Maximum shift of a host atom, outward shift of the neighbours and defect formation energy of point defects in crystals that contain aluminium

The table below lists the maximum shift of a host atom, outward shift of the neighbours and defect formation energy of 14 point defects in crystals that contain aluminium, calculated with PET-OMat-S in UPET.

| crystal | crystal structure | defect | max. shift of a host atom (Å) | mean outward shift of neighbours (Å) | defect formation energy (eV) |
|---|---|---|---|---|---|
| GaAlN2 | Cm | Al vacancy (site 1 of 3), cell of 35 atoms | 0.2 | 0.216 | 9.2 |
| Al5AgS8 | F-43m | Ag-on-S antisite (next to 1 Ag and 3 Al), cell of 28 atoms | 0.7 | 0.209 | 3.4 |
| AlIn2SbP2 | Imm2 | In vacancy (next to 4 P), cell of 29 atoms | 0.3 | -0.200 | 3.3 |
| AlIn5P6 | P3m1 | P vacancy (site 3 of 6), cell of 35 atoms | 0.6 | -0.024 | 3.3 |
| AlGaInSb3 | P3m1 | Sb vacancy (next to 3 Al and 1 Ga), cell of 23 atoms | 0.9 | -0.184 | 3.0 |
| Al4RhIr | I4/mmm | Rh vacancy, cell of 23 atoms | 0.1 | -0.002 | 2.9 |
| Al3As2P | P3m1 | P-on-Al antisite (next to 1 As and 3 P), +1.2% biaxial strain in the (0001) plane, cell of 24 atoms | 0.1 | 0.032 | 2.7 |
| TiTaAl2 | C2/m | Al vacancy (next to 4 Al, 5 Ta and 3 Ti), cell of 35 atoms | 0.0 | -0.011 | 2.6 |
| Al2CoIr | P4/mmm | Ir-on-Al antisite, cell of 32 atoms | 0.1 | 0.016 | 2.6 |
| SrAlSi | P-6m2 | Sr vacancy, cell of 23 atoms | 0.2 | -0.032 | 2.4 |
| BaAl9Fe2 | P6/mmm | Fe vacancy, cell of 23 atoms | 0.1 | 0.002 | 1.4 |
| Al2Cu | Pmmm | Al vacancy (next to 8 Al and 4 Cu), cell of 35 atoms | 0.2 | -0.051 | 0.5 |
| Al3GaSbAs2P | Amm2 | Ga-on-Al antisite (next to 2 As and 2 P), cell of 32 atoms | 0.0 | 0.015 | 0.4 |
| AlPt5P | P4/mmm | Al-on-P antisite, cell of 28 atoms | 0.0 | 0.040 | -0.6 |

The defect formation energy is highest for the Al vacancy in GaAlN2, where it reaches 9.2 eV, and lowest for the Al-on-P antisite in AlPt5P, where it comes to -0.6 eV. We can see a general tendency here: where the maximum shift of a host atom is larger, the defect formation energy is mostly higher as well.

The Sb vacancy in AlGaInSb3 is one case that doesn't fit. Its maximum shift of a host atom of 0.9 Å is larger than the 0.2 Å of the Al vacancy in GaAlN2. Its defect formation energy of 3.0 eV is lower than the 9.2 eV of the Al vacancy in GaAlN2. Splitting the table into the 3 crystals that contain gallium and those that do not, we find mean values of the defect formation energy of 4.2 eV and 2.2 eV respectively. The defects considered here are neutral, and their energies refer to atoms exchanged with the pure elements.